We calculate the density of states near the Fermi level and distance to the site's neighbours of 16 point defects in crystals that contain bismuth with PBE, using Quantum ESPRESSO, and collect the values in the table below.

```
crystal     crystal structure                                                               defect  DOS within 0.4 eV of the Fermi level (states/eV per atom)  mean distance to neighbours (Å)
Ca4InBi                  P4mm                                           Na-doped, cell of 24 atoms                                                       0.63                           3.8413
Sr4Bi3                  I-43d                                                             16.7% In                                                       0.53                           3.6653
Au4PbBi                 I-4m2  Sb-doped, −0.8% biaxial strain in the (001) plane, cell of 24 atoms                                                       0.34                           3.3752
Bi                       R-3m                                                             12.5% Pb                                                       0.44                           3.2726
In2BiSb                  P4mm                                                               25% Sn                                                       0.42                           3.2375
Zr6CuBi2                P-62m                                                             16.7% Hf                                                       0.79                           3.2171
GaBi                   P4/nmm                                                               25% Cd                                                       0.47                           3.2079
InBi                   P4/nmm                    6.25% Sn, +0.5% biaxial strain in the (001) plane                                                       0.41                           3.2061
Li2ZrRh4Bi               R-3m                                                               25% Ag                                                       0.44                           3.0564
Ga2InBi3                 P3m1                                                             12.5% Sn                                                       0.19                           2.9917
PtBi2                    Pa-3                                                               25% Zn                                                       0.51                           2.9049
CuAuSnBi                 P3m1                                           Sb-doped, cell of 36 atoms                                                       0.39                           2.8744
GaPt6Bi                P4/mmm                                           Zn-doped, cell of 32 atoms                                                       0.52                           2.7972
Ga5Bi3P2                 Imm2                                                               20% Si                                                       0.27                           2.7245
Cu3Sn2Bi                P-3m1                                                               25% As                                                       0.40                           2.7150
RuBiO3                    R3c                                           Cd-doped, cell of 30 atoms                                                       0.68                           2.5118
```

Zr6CuBi2 with 16.7% Hf has the highest density of states near the Fermi level in the table, 0.79 states/eV per atom, and Ga2InBi3 with 12.5% Sn has the lowest, 0.19 states/eV per atom. Comparing the density of states near the Fermi level with the distance to the site's neighbours, we see no consistent pattern in this table.